Calculated minimum direct gaps for crystals that contain oxygen

For 8 crystals that contain oxygen, the minimum direct gaps were calculated at the HSE06 level using VASP. The results are collected in the following table. These calculations start from structures relaxed with PBE. The mean atomic mass is not a result of the calculations. It follows directly from the chemical formula.

```
crystal          structure  mean atomic mass (u)  minimum direct gap (eV)
LaGaB2O6                R3                  32.6                     5.49
TiO2                P3_121                  26.6                     4.96
KScTi2O6              Amm2                  27.6                     4.64
TaNbO5              Pmn2_1                  50.6                     4.29
YCuO2             P6_3/mmc                  46.1                     4.27
RbNbO3    cubic perovskite                  45.3                     3.00
Ba2PbO4             I4/mmm                  78.0                     2.74
LaAgSO              P4/nmm                  73.7                     2.39
```

The largest minimum direct gap in the table belongs to LaGaB2O6, with 5.49 eV. The smallest belongs to LaAgSO, with 2.39 eV. In general, the higher the mean atomic mass, the smaller the minimum direct gap, although the trend is not strict. The trend does not hold for every pair. TaNbO5 has the higher mean atomic mass (50.6 u against 45.3 u), yet its minimum direct gap is larger than that of RbNbO3 (4.29 eV against 3.00 eV).